Calculations with PBE+U in VASP 6.6.1 were carried out for 9 crystals of space group Fddd that contain phosphorus. The table gives the resulting maximum atomic spin moment, lattice parameter c and lattice parameter b.

```
crystal     max. spin moment of an atom (μB)  c (Å)   b (Å)
EuHg2P4                                 6.76  22.28   9.233
EuCu2P4                                 6.73  19.51   9.803
Fe2HgP2O8                               3.76  16.34  11.633
Cr2HgP2O8                               3.69  16.20  11.717
Mn2CdP2O10                              3.62  16.42  11.438
BaCr2P2O10                              2.60  16.39  11.969
SrCr2P2O10                              2.59  16.11  11.835
Cr2CdP2O10                              2.55  16.09  11.504
CdNi2P2O8                               1.80  15.48  12.049
```

The largest lattice parameter b in the table belongs to CdNi2P2O8, at 12.049 Å. The smallest belongs to EuHg2P4, at 9.233 Å. A larger lattice parameter b generally goes together with a smaller maximum atomic spin moment in this table. The tendency does not hold for Fe2HgP2O8 and Mn2CdP2O10. Although the lattice parameter b of Fe2HgP2O8 is larger (11.633 Å, compared with 11.438 Å), its maximum atomic spin moment of 3.76 μB is larger than the 3.62 μB of Mn2CdP2O10. The comparison of Cr2HgP2O8 with Cr2CdP2O10 gives one more exception. Cr2HgP2O8 has the larger lattice parameter b (11.717 Å, against 11.504 Å for Cr2CdP2O10), while its maximum atomic spin moment of 3.69 μB is nonetheless larger than the 2.55 μB found for Cr2CdP2O10. Taking the 4 crystals that contain chromium as a group gives a mean lattice parameter b of 11.756 Å, compared with 10.831 Å for the rest of the table.